**The defect formation energy and maximum gap near the Fermi level of point defects in crystals that contain tellurium from calculation**

I ran PBE calculations in Quantum ESPRESSO 7.5 for 13 point defects in crystals that contain tellurium, and the table gives their defect formation energy and maximum gap near the Fermi level.

```json
[
  {"crystal": "Mg2ZnCdTe4", "crystal structure": "P3m1", "defect": "Li interstitial, cell of 33 atoms", "defect formation energy (eV)": 0.167, "max. gap near the Fermi level (eV)": 0.990},
  {"crystal": "KLaTe2", "crystal structure": "R-3m", "defect": "La-on-K antisite, cell of 28 atoms", "defect formation energy (eV)": 0.342, "max. gap near the Fermi level (eV)": 1.430},
  {"crystal": "TeSe5", "crystal structure": "P1", "defect": "Se interstitial, cell of 31 atoms", "defect formation energy (eV)": 0.738, "max. gap near the Fermi level (eV)": 0.787},
  {"crystal": "TeO2", "crystal structure": "P4_12_12", "defect": "H interstitial, cell of 25 atoms", "defect formation energy (eV)": 1.011, "max. gap near the Fermi level (eV)": 2.678},
  {"crystal": "GeSb2Te3Se", "crystal structure": "–", "defect": "Ge-on-Te antisite (next to 3 Ge and 3 Sb), sheet, cell of 28 atoms", "defect formation energy (eV)": 1.280, "max. gap near the Fermi level (eV)": 0.363},
  {"crystal": "Na2Te", "crystal structure": "antifluorite", "defect": "Te interstitial, cell of 25 atoms", "defect formation energy (eV)": 1.429, "max. gap near the Fermi level (eV)": 1.245},
  {"crystal": "ZnTe", "crystal structure": "wurtzite", "defect": "Zn interstitial, cell of 37 atoms", "defect formation energy (eV)": 1.696, "max. gap near the Fermi level (eV)": 0.200},
  {"crystal": "Pd2TeSe3", "crystal structure": "P2_1", "defect": "Pd vacancy (next to 4 Se), cell of 23 atoms", "defect formation energy (eV)": 1.854, "max. gap near the Fermi level (eV)": 0.247},
  {"crystal": "LiInTe2", "crystal structure": "P3m1", "defect": "In vacancy, cell of 35 atoms", "defect formation energy (eV)": 1.876, "max. gap near the Fermi level (eV)": 0.324},
  {"crystal": "Cd2TeS", "crystal structure": "P-4m2", "defect": "Te vacancy, cell of 31 atoms", "defect formation energy (eV)": 2.099, "max. gap near the Fermi level (eV)": 0.913},
  {"crystal": "Cd3Te2Se", "crystal structure": "P3m1", "defect": "Cd vacancy (next to 4 Te), cell of 23 atoms", "defect formation energy (eV)": 2.503, "max. gap near the Fermi level (eV)": 0.426},
  {"crystal": "MgCdTe2", "crystal structure": "R3m", "defect": "Te-on-Mg antisite, cell of 28 atoms", "defect formation energy (eV)": 3.021, "max. gap near the Fermi level (eV)": 0.806},
  {"crystal": "NaTeH6O6F", "crystal structure": "R3", "defect": "H vacancy (site 1 of 2), cell of 29 atoms", "defect formation energy (eV)": 3.150, "max. gap near the Fermi level (eV)": 2.919}
]
```

Of the crystals in the table, the H vacancy in NaTeH6O6F has the largest maximum gap near the Fermi level, at 2.919 eV, and the Zn interstitial in ZnTe has the smallest maximum gap near the Fermi level, at 0.200 eV. The defect formation energy does not follow the maximum gap near the Fermi level in any clear way here. Averaged over the 4 crystals that contain selenium, the maximum gap near the Fermi level is 0.456 eV. For the rest it is 1.278 eV.